Below are the degrees of spin polarisation near the Fermi level for 9 crystals that contain nitrogen, calculated with r2SCAN as implemented in VASP 6.6.1. Before these calculations, all structures had been relaxed with PBEsol. Unlike the other columns, the mean atomic mass is simply worked out from the formula.

```
crystal	structure	mean atomic mass (u)	degree of spin polarisation (%)
HfCr2N3	I4/mmm	54.1	10.08
Ti4CrAlN2	P-6m2	37.3	13.69
Ti2CrN3	Immm	31.6	13.75
Mg4OsN4	P-43m	38.2	21.43
HfTiN2	P-6m2	63.6	23.77
Hf2VN3	I4/mmm	75.0	36.03
Cr2WMoN4	Pmm2	55.0	67.84
RbVCuN2	P-4m2	45.6	97.67
Mg4MoN4	P-43m	27.7	98.23
```

Sorting by mean atomic mass tells little about the degree of spin polarisation near the Fermi level here, as the two do not appear to be related. The degree of spin polarisation near the Fermi level is highest for Mg4MoN4, at 98.23 %, and lowest for HfCr2N3, at 10.08 %.

Whether all of these crystals can actually be made is not something these calculations can answer, and some have so far existed only on paper.